We have now calculated the Young's modulus, maximum zone-centre phonon frequency without LO shift and elastic constant C12 for 19 crystals of space group P3m1 that contain nitrogen, using PET-OMAD-S in UPET 0.3.1, and the results are collected in the table.

| crystal | Young's modulus (GPa) | max. phonon at Γ, no LO shift (cm⁻¹) | C12 (GPa) |
|---|---|---|---|
| CsAu3IN | 16.01 | 512.97 | 32.3 |
| GaInSbN | 49.18 | 523.08 | 64.4 |
| YInN2 | 94.31 | 534.04 | 116.0 |
| Ga3AsPN | 109.65 | 550.57 | 61.1 |
| Al3P2N | 114.77 | 660.28 | 65.7 |
| TaW2MoN4 | 160.43 | 726.32 | 192.0 |
| Al3Ga2BN6 | 197.02 | 1118.92 | 198.9 |
| ScAl2Ga3N6 | 222.28 | 764.80 | 121.7 |
| TaNbN | 237.45 | 569.64 | 150.1 |
| W5MoN6 | 238.26 | 776.85 | 204.3 |
| Y3Sc2AlN6 | 296.29 | 635.77 | 119.5 |
| HfTaVN3 | 302.72 | 608.00 | 187.2 |
| Zr3Hf2VN6 | 340.98 | 649.47 | 152.4 |
| Zr2HfC2N | 386.96 | 643.21 | 120.2 |
| HfV5CN5 | 390.16 | 698.75 | 204.5 |
| HfTaV2N4 | 397.00 | 692.71 | 178.9 |
| Ti2NbCN2 | 401.92 | 666.60 | 146.3 |
| HfTi2Mo3N6 | 437.49 | 601.16 | 160.2 |
| NbVCN | 442.22 | 701.31 | 154.5 |

Of the crystals in the table, Al3Ga2BN6 has the highest maximum zone-centre phonon frequency without LO shift, at 1118.92 cm⁻¹, and CsAu3IN the lowest, at 512.97 cm⁻¹. Where the maximum zone-centre phonon frequency without LO shift is higher, the elastic constant C12 is usually higher too.

Compare ScAl2Ga3N6 with HfTaVN3. The maximum zone-centre phonon frequency without LO shift is higher for ScAl2Ga3N6 (764.80 cm⁻¹ against 608.00 cm⁻¹), but the elastic constant C12 of ScAl2Ga3N6 is lower (121.7 GPa against 187.2 GPa). With a maximum zone-centre phonon frequency without LO shift of 764.80 cm⁻¹ for ScAl2Ga3N6 and 776.85 cm⁻¹ for W5MoN6, the two are close, yet the elastic constant C12 is 121.7 GPa for ScAl2Ga3N6 and 204.3 GPa for W5MoN6.

Not every crystal in this list is known to be makeable, and calculations like these cannot tell us. Some exist only on paper.